## Films that contain tellurium compared by band gap, ionisation energy and surface energy

This table gives calculated values of the band gap, ionisation energy and surface energy for 8 films that contain tellurium, obtained with r2SCAN+D3(BJ) in the unnamed code.

```json
[
  {"crystal": "Zn2BeTeSe2(11-20)", "crystal structure": "P3m1", "film": "4.0 Å", "band gap (eV)": 3.17, "ionisation energy (eV)": 6.004, "surface energy (J/m²)": 0.46},
  {"crystal": "MgZn2Te3(100)", "crystal structure": "Imm2", "film": "10.9 Å", "band gap (eV)": 2.39, "ionisation energy (eV)": 5.602, "surface energy (J/m²)": 0.45},
  {"crystal": "MgHgTe2(110)", "crystal structure": "I-42d", "film": "11.4 Å", "band gap (eV)": 1.76, "ionisation energy (eV)": 5.574, "surface energy (J/m²)": 0.37},
  {"crystal": "Zn4CdTe4Se(100)", "crystal structure": "Imm2", "film": "8.6 Å", "band gap (eV)": 2.20, "ionisation energy (eV)": 5.558, "surface energy (J/m²)": 0.45},
  {"crystal": "MgZnHgTe3(100)", "crystal structure": "Imm2", "film": "11.2 Å", "band gap (eV)": 1.57, "ionisation energy (eV)": 5.411, "surface energy (J/m²)": 0.38},
  {"crystal": "Ag2GeTeS2(010)", "crystal structure": "Imm2", "film": "17.8 Å", "band gap (eV)": 0.51, "ionisation energy (eV)": 5.152, "surface energy (J/m²)": 0.42},
  {"crystal": "GaHgSbTe(11-20)", "crystal structure": "R3m", "film": "11.1 Å", "band gap (eV)": 0.89, "ionisation energy (eV)": 4.944, "surface energy (J/m²)": 0.42},
  {"crystal": "Sr5TeSe4(001)", "crystal structure": "I4/m", "film": "6.3 Å", "band gap (eV)": 2.84, "ionisation energy (eV)": 4.804, "surface energy (J/m²)": 0.48}
]
```

Sr5TeSe4(001) has the highest surface energy in the table (0.48 J/m²). The lowest surface energy is found for MgHgTe2(110) (0.37 J/m²). As a rule, a higher surface energy goes with a larger band gap, though not in every case. The tendency does not hold for Ag2GeTeS2(010) and MgHgTe2(110). The surface energy of Ag2GeTeS2(010), 0.42 J/m², is higher than that of MgHgTe2(110), 0.37 J/m², but its band gap, 0.51 eV, is smaller than the 1.76 eV of MgHgTe2(110).